## Table of defect formation energy and gap between filled and empty levels: oxygen interstitials

The defect formation energy and gap between filled and empty levels of 11 oxygen interstitials were computed with SIESTA, using PBEsol, and are shown in the following table.

| crystal | crystal structure | defect | defect formation energy (eV) | gap between filled and empty levels (eV) |
|---|---|---|---|---|
| Si | Ia-3 | O interstitial, cell of 33 atoms | −2.86 | 0.000 |
| BeO | wurtzite | O interstitial, cell of 37 atoms | 9.43 | 5.794 |
| Li2TaNbO6 | R3 | O interstitial, cell of 41 atoms | 1.45 | 2.746 |
| SiGe | Cm | O interstitial, cell of 33 atoms | −2.62 | 0.535 |
| CdPbSeS | R3m | O interstitial, cell of 29 atoms | −0.56 | 0.711 |
| CsAuCl3 | I4/mmm | O interstitial, cell of 31 atoms | 0.99 | 0.233 |
| LaYTa2O8 | P2 | O interstitial, cell of 25 atoms | 0.76 | 3.689 |
| Si2GeN4 | P2_1/m | O interstitial, cell of 29 atoms | 0.97 | 3.481 |
| Ba2ZrTiO6 | P4mm | O interstitial, cell of 31 atoms | 1.15 | 2.461 |
| MgSe | rock salt | O interstitial, cell of 33 atoms | −0.95 | 1.927 |
| GaP | zinc blende | O interstitial, cell of 33 atoms | −0.97 | 1.338 |

The defect formation energy ranges from −2.86 eV for the O interstitial in Si to 9.43 eV for the O interstitial in BeO. Crystals with a higher defect formation energy mostly have a larger gap between filled and empty levels as well. Compare the O interstitial in CsAuCl3 with the O interstitial in MgSe. The defect formation energy of the O interstitial in CsAuCl3 is higher (0.99 eV against −0.95 eV), while its gap between filled and empty levels is smaller (0.233 eV against 1.927 eV), contrary to the tendency. Averaged over the 4 crystals that contain oxygen, the defect formation energy is 3.20 eV. The remaining crystals give a mean of −0.86 eV.

All defects considered here are neutral. Their energies refer to atoms exchanged with the pure elements.